## Results for crystals of space group Pn-3m that contain oxygen: volume per atom and density

The volume per atom and density of 9 crystals of space group Pn-3m that contain oxygen were computed with UPET, using PET-OMAD-S, and are shown in the following table. One column, the mean atomic mass, comes from the formula rather than from the calculations.

| crystal | volume per atom (Å³) | density (g/cm³) | mean atomic mass (u) |
|---|---|---|---|
| Li2O | 11.84 | 1.40 | 10 |
| Na2O | 20.79 | 1.65 | 21 |
| NaLi3O2 | 9.92 | 2.11 | 13 |
| Na3LiO2 | 12.91 | 2.31 | 18 |
| KNa3O2 | 16.28 | 2.38 | 23 |
| Cu2O | 12.57 | 6.30 | 48 |
| In2O | 21.44 | 6.34 | 82 |
| Ag2O | 17.42 | 7.36 | 77 |
| Hg2O | 21.98 | 10.51 | 139 |

No crystal in the table exceeds the volume per atom of Hg2O, which is 21.98 Å³, and none falls below that of NaLi3O2, which is 9.92 Å³. As a rule, the mean atomic mass is higher where the volume per atom is larger, though the rule is not strict. One exception is Na2O. Its volume per atom is larger than that of Cu2O (20.79 Å³ against 12.57 Å³), and still its mean atomic mass, at 21 u, is lower than that of Cu2O, at 48 u.